# Mean nearest-neighbour distance, minimum direct gap and ionisation energy in films that contain lanthanum

We calculated the mean nearest-neighbour distance, minimum direct gap and ionisation energy of 16 films that contain lanthanum. The method was r2SCAN. The program was VASP. The results are collected in the table below.

<table>
<tr><th>crystal</th><th>crystal structure</th><th>film</th><th>mean nearest-neighbour distance (Å)</th><th>minimum direct gap (eV)</th><th>ionisation energy (eV)</th></tr>
<tr><td>LaCuO2(11-20)</td><td>R-3m</td><td>5.7 Å</td><td>1.921</td><td>1.981</td><td>3.342</td></tr>
<tr><td>LaAs(001)</td><td>rock salt</td><td>9.3 Å</td><td>3.040</td><td>0.147</td><td>3.791</td></tr>
<tr><td>LaSO(110)</td><td>Cmce</td><td>10.7 Å</td><td>2.217</td><td>2.314</td><td>3.809</td></tr>
<tr><td>NaLaO2(11-20)</td><td>R-3m</td><td>7.2 Å</td><td>2.268</td><td>2.999</td><td>3.844</td></tr>
<tr><td>LaLuO3(11-20)</td><td>P3m1</td><td>7.5 Å</td><td>2.190</td><td>3.481</td><td>4.296</td></tr>
<tr><td>La2SO2(11-20)</td><td>P-3m1</td><td>8.0 Å</td><td>2.423</td><td>3.056</td><td>4.358</td></tr>
<tr><td>NaLaTe2(10-10)</td><td>R-3m</td><td>4.0 Å</td><td>3.022</td><td>0.951</td><td>4.649</td></tr>
<tr><td>LaLuY2O6(010)</td><td>Cm</td><td>3.6 Å</td><td>2.142</td><td>3.228</td><td>4.751</td></tr>
<tr><td>CaLaAlO4(100)</td><td>I4mm</td><td>3.7 Å</td><td>2.029</td><td>3.765</td><td>4.773</td></tr>
<tr><td>LaSeF(11-20)</td><td>P6_3/mmc</td><td>6.3 Å</td><td>2.509</td><td>2.272</td><td>4.822</td></tr>
<tr><td>LaCO(010)</td><td>C2/m</td><td>4.0 Å</td><td>1.902</td><td>4.078</td><td>5.158</td></tr>
<tr><td>La2O3(0001)</td><td>P-3m1</td><td>6.2 Å</td><td>2.424</td><td>4.515</td><td>5.796</td></tr>
<tr><td>LaOF(0001)</td><td>R-3m</td><td>20.1 Å</td><td>2.458</td><td>4.536</td><td>5.810</td></tr>
<tr><td>La2ZnNiO6(11-20)</td><td>R-3</td><td>5.5 Å</td><td>1.959</td><td>0.580</td><td>6.307</td></tr>
<tr><td>LaNbO4(001)</td><td>I4_1/a</td><td>8.8 Å</td><td>1.955</td><td>4.436</td><td>7.139</td></tr>
<tr><td>LaCl3(0001)</td><td>P6_3/m</td><td>6.6 Å</td><td>2.801</td><td>4.067</td><td>7.175</td></tr>
</table>

Which crystal has the largest mean nearest-neighbour distance? The answer is LaAs(001), with 3.040 Å. The smallest mean nearest-neighbour distance is found for LaCO(010), with 1.902 Å. The mean nearest-neighbour distance and the minimum direct gap do not follow each other in any clear way. Knowing one does not tell you the other in this table. La2ZnNiO6(11-20) and LaNbO4(001) make an instructive pair. The mean nearest-neighbour distance is 1.959 Å for La2ZnNiO6(11-20) and 1.955 Å for LaNbO4(001). The minimum direct gap, however, is 0.580 eV for La2ZnNiO6(11-20) and 4.436 eV for LaNbO4(001).